**Work function and net spin moment per atom in a set of films with (11-20) faces**

Below are the work function and net spin moment per atom of 16 films with (11-20) faces. We calculated them with PBEsol, using Quantum ESPRESSO.

| crystal | crystal structure | film | work function (eV) | net moment per atom (μB) |
|---|---|---|---|---|
| VC(11-20) | WC type | 7.0 Å | 3.8 | 0.00 |
| CrB2(11-20) | P6/mmm | 4.4 Å | 5.6 | 0.11 |
| Ti7Te2S5(11-20) | – | 11 Å, Te at the surface | 3.8 | 0.16 |
| NiPt(11-20) | WC type | 9.4 Å | 5.0 | 0.55 |
| Sc2V(11-20) | P-6m2 | 9.4 Å | 3.8 | 0.56 |
| CoCu2(11-20) | CdI2 type | 6.2 Å | 4.5 | 0.58 |
| TiCrSb2(11-20) | P-3m1 | 4.0 Å | 4.9 | 0.73 |
| ZnCoSO(11-20) | P3m1 | 5.2 Å | 4.9 | 0.75 |
| CrCuS2(11-20) | R3m | 5.2 Å | 5.0 | 0.75 |
| CoCu(11-20) | WC type | 9.9 Å | 4.5 | 0.85 |
| NbMnAs2(11-20) | P-3m1 | 5.1 Å | 4.6 | 0.91 |
| TiCrSe2(11-20) | P-3m1 | 3.6 Å | 4.3 | 0.94 |
| FePt(11-20) | R-3m | 5.4 Å | 4.8 | 1.68 |
| FeNi(11-20) | WC type | 7.4 Å | 4.3 | 1.72 |
| FeCo2(11-20) | P-3m1 | 3.7 Å | 4.3 | 2.12 |
| FeCo(11-20) | R-3m | 3.7 Å | 4.3 | 2.26 |

Of all the crystals here, FeCo(11-20) has the largest net spin moment per atom: 2.26 μB. At the other end sits VC(11-20), with 0.00 μB. There is no clear link between net spin moment per atom and work function in this table. NiPt(11-20) and Sc2V(11-20) have almost the same net spin moment per atom: 0.55 μB and 0.56 μB. Their work function differs clearly, 5.0 eV against 3.8 eV. 4 crystals in the table contain iron. Their mean net spin moment per atom is 1.94 μB. The rest average 0.57 μB.